For 9 sheets that contain gallium, I computed the ionisation energy, energy above the bulk, mean nearest-neighbour distance and layer spacing with GPAW 26.7.0 at the PBE+D3(BJ) level, and the results are collected in the following table.

```
crystal        form  ionisation energy (eV)  energy above the bulk (J/m²)  mean nearest-neighbour distance (Å)  layer spacing (Å)
GaTeCl     3 layers                    6.52                         0.270                                 2.37               7.17
Ga3Te2Se   2 layers                    5.04                         0.341                                 2.53               7.29
Ga5InTe6   2 layers                    4.91                         0.321                                 2.59               7.45
GaS        3 layers                    5.83                         0.291                                 2.36               7.72
Ga3SeS2    2 layers                    5.76                         0.301                                 2.38               7.82
GaSe       3 layers                    5.30                         0.305                                 2.47               7.94
Ga3TeSe2   2 layers                    5.20                         0.309                                 2.50               8.12
GaIn3Se3S  2 layers                    5.68                         0.305                                 2.55               8.19
Ga2NiS4    2 layers                    4.38                         0.308                                 2.29              11.99
```

Of the crystals in the table, GaTeCl has the highest ionisation energy (6.52 eV) and Ga2NiS4 the lowest (4.38 eV). As a tendency, the energy above the bulk and the ionisation energy run in opposite directions: the crystals whose energy above the bulk is higher mostly have an ionisation energy that is lower. Compared with Ga2NiS4, Ga3Te2Se has a higher energy above the bulk, 0.341 J/m² against 0.308 J/m². Its ionisation energy, however, is higher: 5.04 eV for Ga3Te2Se and 4.38 eV for Ga2NiS4.